### Calculated bulk modulus, maximum zone-centre phonon frequency without LO shift, isotopically pure lattice thermal conductivity at 300 K and transverse speed of sound of crystals of space group P3m1

The table lists the bulk modulus, maximum zone-centre phonon frequency without LO shift, isotopically pure lattice thermal conductivity at 300 K and transverse speed of sound of 8 crystals of space group P3m1, all calculated with PET-OMat-S in UPET 0.3.1.

| crystal | bulk modulus (GPa) | max. phonon at Γ, no LO shift (cm⁻¹) | lattice thermal conductivity at 300 K, single isotopes (W/(m K)) | transverse speed of sound (km/s) |
|---|---|---|---|---|
| Ga2InN3 | 144.03 | 666.14 | 74 | 3.659 |
| Mg2ZnCdO4 | 109.27 | 604.33 | 21 | 2.911 |
| AlGaInAs3 | 57.18 | 345.00 | 16 | 2.598 |
| Mg2ZnCdS4 | 56.80 | 382.72 | 8 | 2.546 |
| Ga3InSb2As2 | 47.72 | 236.22 | 14 | 2.315 |
| Mg2ZnCdSe4 | 46.58 | 307.00 | 6 | 2.034 |
| Cd5HgTe4Se2 | 36.51 | 175.78 | 2 | 1.526 |
| Mg2ZnCdTe4 | 35.79 | 269.52 | 4 | 1.752 |

As a rule, though not without exceptions, a higher isotopically pure lattice thermal conductivity at 300 K goes with a higher transverse speed of sound in this table. Ga3InSb2As2 and Mg2ZnCdS4 go against the tendency. With 14 W/(m K) against 8 W/(m K), the isotopically pure lattice thermal conductivity at 300 K of Ga3InSb2As2 is higher, while its transverse speed of sound, 2.315 km/s, is lower than that of Mg2ZnCdS4, 2.546 km/s. Ga2InN3 has the highest isotopically pure lattice thermal conductivity at 300 K in the table, 74 W/(m K), and Cd5HgTe4Se2 has the lowest, at 2 W/(m K). Among the 3 crystals that contain indium, the mean isotopically pure lattice thermal conductivity at 300 K is 35 W/(m K). The other crystals give a mean of 8 W/(m K).